Below you will find 8 crystals of space group P312, together with their effective hole mass and lattice parameter a. These numbers were calculated using the unnamed code and PBEsol.

| crystal | hole mass (mₑ) | a (Å) |
|---|---|---|
| SrBiSbO6 | 3.77 | 5.4388 |
| CaBiAsO6 | 3.72 | 5.2112 |
| SrPtTeO6 | 2.65 | 5.2345 |
| SrMnSO6 | 2.50 | 4.7564 |
| SrMnWO6 | 1.73 | 5.0587 |
| SrMoTeO6 | 1.47 | 5.4020 |
| GaBiTeO6 | 0.62 | 5.1757 |
| MgSnPbBr6 | 0.53 | 7.1670 |

In this table, the lattice parameter a and the effective hole mass show no clear relation to each other. Compare CaBiAsO6 with GaBiTeO6. Their lattice parameter a is almost identical, at 5.2112 Å and 5.1757 Å, yet the effective hole mass is 3.72 mₑ for CaBiAsO6 and 0.62 mₑ for GaBiTeO6.